For 9 sheets that contain tin, the mean nearest-neighbour distance, electron affinity and minimum direct gap were computed at the PBE+D3(BJ) level with VASP. The table gives the results.

```
crystal	form	mean nearest-neighbour distance (Å)	electron affinity (eV)	minimum direct gap (eV)
SnPb3I8	2 layers	3.221	3.8	2.2
SnSe2	parallel, Se over Se	2.727	5.2	1.0
TiSn2S6	2 layers	2.499	5.9	0.9
HgSnSe2	single layer	2.634	4.3	1.4
SnS2	turned 180°, S over a deeper S	2.583	5.3	1.7
ZrSn2S6	single layer	2.568	5.6	1.4
HfSn2Se6	single layer	2.702	5.5	0.8
SnPbO2	4 layers	2.280	3.9	1.7
SnP2S6	2 layers	2.095	4.9	1.3
```

- The table shows a tendency for the minimum direct gap to drop as the electron affinity rises.
- An exception appears between ZrSn2S6 (electron affinity 5.6 eV, minimum direct gap 1.4 eV) and SnSe2 (electron affinity 5.2 eV, minimum direct gap 1.0 eV). The electron affinity is larger for ZrSn2S6, but its minimum direct gap is larger.
- Of all entries, SnPb3I8 has the largest minimum direct gap, 2.2 eV, and HfSn2Se6 the smallest, 0.8 eV.
- Among the 3 crystals that contain selenium, the minimum direct gap averages 1.1 eV. Outside this group the average is 1.5 eV.